What follows are 12 films with (11-20) faces with their electron affinity, ionisation energy and band gap. Every value comes from our own PBE calculations in SIESTA. Keep in mind that the geometries were taken from a PBEsol relaxation done beforehand.

| crystal | crystal structure | film | electron affinity (eV) | ionisation energy (eV) | band gap (eV) |
|---|---|---|---|---|---|
| ZnSiN2(11-20) | R3m | 4.6 Å | 4.467 | 5.50 | 1.03 |
| InN(11-20) | wurtzite | 3.5 Å | 4.109 | 5.39 | 1.28 |
| Ge3C(11-20) | R3m | 3.6 Å | 4.027 | 4.51 | 0.48 |
| Ge2Sn3C(11-20) | P3m1 | 4.1 Å | 3.972 | 4.39 | 0.42 |
| AlGaInAs3(11-20) | P3m1 | 8.2 Å | 3.850 | 5.02 | 1.17 |
| AlAuO2(11-20) | R-3m | 4.3 Å | 3.847 | 4.71 | 0.86 |
| Pb5Te4Se(11-20) | R-3m | 4.5 Å | 3.358 | 4.58 | 1.23 |
| AlH3(11-20) | R-3c | 4.4 Å | 3.289 | 6.34 | 3.05 |
| MgZn2CdS4(11-20) | P3m1 | 3.9 Å | 3.132 | 6.41 | 3.27 |
| Sc3InN4(11-20) | R-3m | 8.0 Å | 2.890 | 3.37 | 0.48 |
| AlN(11-20) | wurtzite | 7.8 Å | 2.794 | 5.64 | 2.85 |
| Sc2AlGaN4(11-20) | P3m1 | 8.3 Å | 1.954 | 4.17 | 2.21 |

- Of all the entries, MgZn2CdS4(11-20) has the largest band gap, at 3.27 eV, and Ge2Sn3C(11-20) has the smallest, at 0.42 eV.
- Where the band gap is larger, the ionisation energy is usually higher too.
- For Sc2AlGaN4(11-20) and ZnSiN2(11-20) the rule breaks down. The band gap is 2.21 eV for Sc2AlGaN4(11-20) and 1.03 eV for ZnSiN2(11-20), while the ionisation energy is 4.17 eV for Sc2AlGaN4(11-20) and 5.50 eV for ZnSiN2(11-20), so the ionisation energy of Sc2AlGaN4(11-20) is lower.